### Calculated minimum direct gap, effective hole mass and effective electron mass for crystals of space group P4mm that contain oxygen

Values of minimum direct gap, effective hole mass and effective electron mass for 6 crystals of space group P4mm that contain oxygen follow. They were calculated with PBE+D3(BJ) in Quantum ESPRESSO. Unlike the other columns, the mean atomic mass is taken from the formula.

| crystal | mean atomic mass (u) | minimum direct gap (eV) | hole mass (mₑ) | electron mass (mₑ) |
|---|---|---|---|---|
| AgSbO2 | 65.4 | 1.07 | 0.642 | 0.63 |
| TlSbO2 | 89.5 | 1.64 | 0.793 | 0.30 |
| CdSn3O4 | 66.6 | 1.22 | 0.871 | 0.95 |
| ZnSn3O4 | 60.7 | 1.64 | 0.930 | 0.48 |
| MgSn3O4 | 55.6 | 1.87 | 1.051 | 0.43 |
| ZnPb3O4 | 93.9 | 1.78 | 1.899 | 0.45 |

CdSn3O4 has the largest effective electron mass (0.95 mₑ), TlSbO2 the smallest effective electron mass (0.30 mₑ). On the whole, the minimum direct gap is smaller where the effective electron mass is larger. The trend does not hold for ZnPb3O4 and TlSbO2. ZnPb3O4 has the larger effective electron mass, 0.45 mₑ against 0.30 mₑ, but its minimum direct gap is larger, 1.78 eV against 1.64 eV.